Listed below are 9 crystals of two elements. For each, the mean nearest-neighbour distance, effective electron mass and density were calculated with r2SCAN+D4, using VASP.

```
crystal               mean nearest-neighbour distance (Å)  electron mass (mₑ)  density (g/cm³)
GaSe (R3m)                                           2.44                0.14             4.98
LiN3 (R-3m)                                          1.44                1.58             1.91
Si3N4 (I-43d)                                        1.74                0.60             3.51
Bi2Se3 (R-3m)                                        2.90                0.15             7.45
LiF (rock salt)                                      1.99                0.95             2.75
La2O3 (P-3m1)                                        2.43                1.29             6.66
Rb2Te (antifluorite)                                 3.69                0.32             3.20
K2Se (antifluorite)                                  3.32                0.34             2.32
BaO (NiAs type)                                      2.73                0.55             6.25
```

The effective electron mass ranges from 0.14 mₑ for GaSe to 1.58 mₑ for LiN3. In most cases, the crystal with the larger effective electron mass has the smaller mean nearest-neighbour distance. Some pairs break this pattern. Against the trend, the mean nearest-neighbour distance of K2Se is larger than that of GaSe, at 3.32 Å against 2.44 Å. This holds although the effective electron mass of K2Se is larger, at 0.34 mₑ against 0.14 mₑ. La2O3 is a further exception. Its effective electron mass is larger than that of Si3N4, at 1.29 mₑ against 0.60 mₑ. Its mean nearest-neighbour distance is nevertheless larger, at 2.43 Å against 1.74 Å. For the 3 crystals that contain selenium, the effective electron mass averages 0.21 mₑ. For all others it averages 0.88 mₑ.